## Crystals that contain vanadium: calculated density, mean nearest-neighbour distance and maximum atomic spin moment

We calculated the density, mean nearest-neighbour distance and maximum atomic spin moment of 16 crystals that contain vanadium using PBE as implemented in Quantum ESPRESSO 7.5, and the results are collected in the following table.

| crystal | structure | density (g/cm³) | mean nearest-neighbour distance (Å) | max. spin moment of an atom (μB) |
|---|---|---|---|---|
| V2MnCdO7 | C2 | 4.2 | 1.80 | 3.9 |
| Na2V3Cl8 | R-3m | 2.6 | 2.55 | 2.5 |
| VFeIrGe | F-43m | 11.6 | 2.59 | 1.8 |
| Li4VSbO6 | C2 | 4.2 | 2.05 | 1.4 |
| YVO3 | P6_3/mmc | 4.9 | 2.05 | 1.4 |
| TaNbV2O8 | Pm | 6.2 | 1.92 | 1.4 |
| Hf3V2N5 | Immm | 10.8 | 2.19 | 1.3 |
| VPbSeO2 | P4/mmm | 7.6 | 2.26 | 1.0 |
| VPbSO2 | P4/mmm | 7.1 | 2.22 | 0.9 |
| VO2 | rutile | 4.6 | 1.92 | 0.8 |
| BaSrV2S6 | P-6m2 | 4.0 | 2.56 | 0.8 |
| YVO3 | cubic perovskite | 5.6 | 2.07 | 0.8 |
| Ti3VO8 | C2/m | 4.2 | 1.94 | 0.7 |
| VPd3 | I4/mmm | 10.5 | 2.74 | 0.6 |
| VC | WC type | 5.6 | 2.11 | 0.5 |
| TiVW2O10 | Pmm2 | 6.1 | 1.84 | 0.4 |

The largest maximum atomic spin moment in the table is found for V2MnCdO7, at 3.9 μB, and the smallest for TiVW2O10, at 0.4 μB. The data do not reveal a clear dependence of the density on the maximum atomic spin moment.

Calculations of this kind do not show whether all of these crystals can be made, and some of them exist only on paper.